This table holds calculated mean nearest-neighbour distance and density for 12 crystals of three elements. The method is SevenNet-l3i5, and the program is SevenNet. Mean atomic masses are fixed by the formulas and need no calculation.

```
crystal   structure  mean atomic mass (u)  mean nearest-neighbour distance (Å)  density (g/cm³)
Ca3GeO        Pm-3m                    42                                2.566            3.257
FeCO3          R-3c                    23                                1.474            3.778
Ga2BiSe4     P4/nnc                    95                                2.532            5.439
Ta3CN2         Imm2                    97                                2.221           14.485
GaBO3          R-3c                    26                                1.514            4.792
Zr2CN          Pmmn                    52                                2.315            6.777
V2AlO4     I4_1/amd                    28                                1.892            4.316
Mg3Te2S        P3m1                    60                                2.641            3.280
Mn2CdS4      spinel                    50                                2.472            4.089
Cd5Se3S2       C2/m                    86                                2.764            6.324
NbAlRu2     Heusler                    81                                2.688            8.941
Mg3ZnO4        C2/m                    25                                2.131            4.290
```

As mean nearest-neighbour distance rises, mean atomic mass mostly rises too. Ca3GeO and Ta3CN2 break the pattern. The mean nearest-neighbour distance of Ca3GeO is larger (2.566 Å against 2.221 Å), but its mean atomic mass is lower (42 u against 97 u).

Mean nearest-neighbour distance ranges from 1.474 Å for FeCO3 to 2.764 Å for Cd5Se3S2. For Ca3GeO and Ga2BiSe4, mean nearest-neighbour distance is nearly equal (2.566 Å against 2.532 Å), while mean atomic mass differs clearly (42 u against 95 u).